Calculated distance to the site's neighbours, gap between filled and empty levels, maximum atomic spin moment and change in volume per atom of cobalt-doped crystals

The following table summarizes the distance to the site's neighbours, gap between filled and empty levels, maximum atomic spin moment and change in volume per atom of 10 cobalt-doped crystals, as calculated with the unnamed code at the PBE level.

| crystal | crystal structure | defect | mean distance to neighbours (Å) | gap between filled and empty levels (eV) | max. spin moment of an atom (μB) | change in volume (%) |
|---|---|---|---|---|---|---|
| NaLiTaNbO6 | R3 | Co-doped, cell of 40 atoms | 2.2144 | 0.411 | 1.984 | -0.03 |
| ScAlGa2N4 | P-42m | Co-doped, cell of 32 atoms | 1.9623 | 0.353 | 2.420 | 0.24 |
| SrLiSbS3 | P2_1/c | Co-doped, cell of 24 atoms | 2.3490 | 0.312 | 1.711 | -1.80 |
| Cr4AlCuS8 | F-43m | Co-doped, cell of 28 atoms | 2.3203 | 0.277 | 2.673 | -1.55 |
| InCuO2 | R-3m | Co-doped, cell of 28 atoms | 2.0934 | 0.102 | 2.732 | -2.83 |
| GeC | wurtzite | Co-doped, cell of 48 atoms | 1.9290 | 0.092 | 0.621 | -0.45 |
| Al2Ru | Fddd | Co-doped, cell of 24 atoms | 2.6388 | 0.000 | 0.533 | -0.62 |
| Ru2SiGe | P2_1 | Co-doped, cell of 32 atoms | 2.7172 | 0.000 | 0.810 | -0.78 |
| RuS2 | Pnnm | Co-doped, cell of 24 atoms | 2.3260 | 0.000 | 0.833 | -0.77 |
| GaCuTe2 | I-42d | Co-doped, +1.6% biaxial strain in the (001) plane, cell of 32 atoms | 2.5422 | 0.000 | 1.652 | -0.04 |

When the crystals are grouped, the 3 that contain ruthenium show a mean gap between filled and empty levels of 0.000 eV, while the remainder show 0.221 eV. A larger maximum atomic spin moment is generally accompanied by a larger gap between filled and empty levels, although the trend is not strict. A deviation is observed for Co-doped InCuO2 compared with Co-doped NaLiTaNbO6. Its maximum atomic spin moment is larger (2.732 μB against 1.984 μB), but its gap between filled and empty levels (0.102 eV) is smaller than that of Co-doped NaLiTaNbO6 (0.411 eV).